Below are 12 point defects in crystals that contain nickel. Their distance to the site's neighbours and change in volume per atom were calculated with PET-OMAD-S. The program was UPET 0.3.1.

| crystal | crystal structure | defect | mean distance to neighbours (Å) | change in volume (%) |
|---|---|---|---|---|
| Ni2Si | Pnma | 12.5% Au | 2.65 | 6.52 |
| Ni4SiGe | Pmn2_1 | Bi-doped, cell of 24 atoms | 2.62 | 5.03 |
| ZrNi3 | P6_3/mmc | Pt-doped, cell of 24 atoms | 2.65 | 1.77 |
| Al4CoNi3 | R-3m | Ru-doped, cell of 32 atoms | 2.51 | 1.10 |
| ZrNi2 | cubic Laves | Y-doped, cell of 24 atoms | 2.92 | 1.04 |
| NiRuGe2 | Pmn2_1 | Pt-doped, cell of 32 atoms | 2.51 | 0.89 |
| CoNiSi4 | R-3m | Ga-doped, cell of 24 atoms | 2.37 | 0.76 |
| Ni2B | I4/mcm | N-doped, cell of 24 atoms | 2.14 | 0.43 |
| CaNiGeH | P4/nmm | 12.5% Ga | 2.35 | 0.06 |
| NiSi3P4 | I-42m | Co-doped, cell of 32 atoms | 2.10 | -0.21 |
| NiPdSi2 | Pmc2_1 | 25% Li | 2.60 | -0.60 |
| Al3Ni2 | P-3m1 | Si-doped, cell of 30 atoms | 2.35 | -0.76 |

As a rule, a larger distance to the site's neighbours goes with a larger change in volume per atom in this table. An exception is Y-doped ZrNi2. Its distance to the site's neighbours of 2.92 Å is larger than the 2.62 Å of Bi-doped Ni4SiGe. Its change in volume per atom of 1.04 % is smaller than the 5.03 % of Bi-doped Ni4SiGe.

NiPdSi2 with 25% Li and Ga-doped CoNiSi4 also depart from the tendency: NiPdSi2 with 25% Li has the larger distance to the site's neighbours (2.60 Å against 2.37 Å), yet its change in volume per atom is smaller (-0.60 % against 0.76 %). The largest distance to the site's neighbours in the table belongs to Y-doped ZrNi2, at 2.92 Å. The smallest belongs to Co-doped NiSi3P4, at 2.10 Å. The distance to the site's neighbours of Bi-doped Ni4SiGe is 2.62 Å, close to the 2.65 Å of Pt-doped ZrNi3. Yet the change in volume per atom of Bi-doped Ni4SiGe is 5.03 %, while that of Pt-doped ZrNi3 is 1.77 %.